Calculated elastic constant C13, maximum zone-centre phonon frequency without LO shift, Young's modulus and elastic constant C12 of crystals that contain ruthenium

The table lists the elastic constant C13, maximum zone-centre phonon frequency without LO shift, Young's modulus and elastic constant C12 of 10 crystals that contain ruthenium, calculated with r2SCAN in the unnamed code.

| crystal | structure | C13 (GPa) | max. phonon at Γ, no LO shift (cm⁻¹) | Young's modulus (GPa) | C12 (GPa) |
|---|---|---|---|---|---|
| LaGaRu | P4/nmm | 26.0 | 228.8 | 70.8 | 64.78 |
| TiRuGe | P4/nmm | 107.1 | 279.3 | 155.6 | 98.21 |
| CuAgIrRu | P4mm | 151.2 | 248.9 | 253.1 | 103.32 |
| CuPtIrRu | P4mm | 193.3 | 253.3 | 360.4 | 123.12 |
| Ti2CuRu | P4/mmm | 136.9 | 327.0 | 187.8 | 139.50 |
| ZrPtRuSi2 | I-4m2 | 130.5 | 545.3 | 263.7 | 149.99 |
| AgRhRu2 | P3m1 | 113.2 | 260.5 | 253.5 | 178.30 |
| Nb2CuRu | I4/mmm | 177.7 | 246.6 | 128.3 | 214.04 |
| TiRuO4 | P-42_1m | 211.2 | 747.2 | 267.9 | 243.49 |
| Ru2W | P-3m1 | 160.7 | 218.5 | 269.3 | 265.90 |

We saw no clear link between the Young's modulus and the maximum zone-centre phonon frequency without LO shift of these crystals.